Calculated mean nearest-neighbour distance and surface energy of films that contain zinc

Calculated values of mean nearest-neighbour distance and surface energy are given below for 10 films that contain zinc. All calculations were performed with SevenNet-0+D3(BJ) in SevenNet.

```
crystal           crystal structure    film  mean nearest-neighbour distance (Å)  surface energy (J/m²)
CdZnS2(11-20)                  P3m1   7.9 Å                               2.3522                  0.547
ZnCdTe2(11-20)                 P3m1   6.6 Å                               2.6624                  0.343
Zn6Te5Se(100)                    C2   6.4 Å                               2.5363                  0.431
Mg2ZnCdS4(11-20)               P3m1   8.1 Å                               2.3761                  0.699
ZnGaTlO4(11-20)                 R3m   8.5 Å                               1.9789                  1.007
ZnO(110)                zinc blende   6.5 Å                               1.9239                  1.166
ZnTe(10-10)                wurtzite  11.1 Å                               2.5977                  0.406
Ba3ZnN2O(110)                P4/mmm   5.7 Å                               2.2429                  0.391
MgZn2O3(100)                 Cmc2_1   9.7 Å                               1.9461                  1.235
InGaZnO4(11-20)                 R3m   8.4 Å                               1.9580                  1.212
```

Where the surface energy is higher, the mean nearest-neighbour distance is usually smaller. An exception is seen for Zn6Te5Se(100) and Ba3ZnN2O(110): Zn6Te5Se(100) has the higher surface energy of the two (0.431 J/m² against 0.391 J/m²), yet its mean nearest-neighbour distance is larger (2.5363 Å against 2.2429 Å).